For 13 films with (010) faces that contain oxygen, the surface energy and mean nearest-neighbour distance were calculated with SevenNet-l3i5, using SevenNet, and are summarised in the table.

```json
[
  {"crystal": "NbVO5(010)", "crystal structure": "Cm", "film": "5.6 Å", "surface energy (J/m²)": 0.4, "mean nearest-neighbour distance (Å)": 1.76},
  {"crystal": "TiO2(010)", "crystal structure": "Pnma", "film": "5.7 Å", "surface energy (J/m²)": 0.2, "mean nearest-neighbour distance (Å)": 1.83},
  {"crystal": "Na2HfZnO4(010)", "crystal structure": "C2/m", "film": "6.3 Å", "surface energy (J/m²)": 1.2, "mean nearest-neighbour distance (Å)": 2.08},
  {"crystal": "Mg3ZnO4(010)", "crystal structure": "C2/m", "film": "7.6 Å", "surface energy (J/m²)": 1.9, "mean nearest-neighbour distance (Å)": 2.05},
  {"crystal": "NaLiAl2O4(010)", "crystal structure": "C2/m", "film": "5.7 Å", "surface energy (J/m²)": 1.3, "mean nearest-neighbour distance (Å)": 1.88},
  {"crystal": "TiIrO4(010)", "crystal structure": "P2_1/c", "film": "6.9 Å", "surface energy (J/m²)": 1.3, "mean nearest-neighbour distance (Å)": 1.91},
  {"crystal": "ZnWO4(010)", "crystal structure": "P2/c", "film": "5.8 Å", "surface energy (J/m²)": 0.3, "mean nearest-neighbour distance (Å)": 1.89},
  {"crystal": "Ag2O3(010)", "crystal structure": "Fdd2", "film": "9.7 Å", "surface energy (J/m²)": 0.8, "mean nearest-neighbour distance (Å)": 2.02},
  {"crystal": "BaSrCuO3(010)", "crystal structure": "Imm2", "film": "4.0 Å", "surface energy (J/m²)": 0.6, "mean nearest-neighbour distance (Å)": 2.10},
  {"crystal": "Li2PdO2(010)", "crystal structure": "Immm", "film": "7.6 Å", "surface energy (J/m²)": 0.6, "mean nearest-neighbour distance (Å)": 1.97},
  {"crystal": "MgZn2CdO4(010)", "crystal structure": "Amm2", "film": "7.9 Å", "surface energy (J/m²)": 2.1, "mean nearest-neighbour distance (Å)": 1.95},
  {"crystal": "SiO2(010)", "crystal structure": "Pna2_1", "film": "10.7 Å", "surface energy (J/m²)": 1.9, "mean nearest-neighbour distance (Å)": 1.60},
  {"crystal": "La3LuO6(010)", "crystal structure": "Cm", "film": "3.8 Å", "surface energy (J/m²)": 0.7, "mean nearest-neighbour distance (Å)": 2.21}
]
```

No clear relation between the surface energy and the mean nearest-neighbour distance is found in this table. The mean nearest-neighbour distance is largest for La3LuO6(010), with 2.21 Å, and smallest for SiO2(010), with 1.60 Å.